**Calculated work function and density of states near the Fermi level of films with (110) faces**

The table below collects the calculated work function and density of states near the Fermi level of 8 films with (110) faces, obtained with HISS in the unnamed code. The crystal structures had been relaxed with r2SCAN before these calculations.

```
crystal        crystal structure    film  work function (eV)  DOS within 0.2 eV of the Fermi level (states/eV per atom)
La2BiTe(110)            I4_1/amd   9.2 Å               3.090                                                        0.5
Ti4CO(110)                I4_1md   7.4 Å               3.126                                                        0.5
ZrAg5(110)                P4/mmm   6.2 Å               4.008                                                        0.4
Sc3AuRu2(110)             P4/mmm   9.2 Å               4.019                                                        0.5
Ti2TaBi(110)              P4/mmm   4.9 Å               4.189                                                        0.7
Nb8Au(110)                I4/mmm   6.8 Å               4.545                                                        0.8
TiAlCu2(110)             Heusler   6.3 Å               4.655                                                        0.5
FeSi(110)              CsCl type  13.5 Å               4.796                                                        0.2
```

Here the density of states near the Fermi level and the work function appear to vary independently of each other. Of the crystals listed, Nb8Au(110) has the highest density of states near the Fermi level, 0.8 states/eV per atom, and FeSi(110) the lowest, 0.2 states/eV per atom.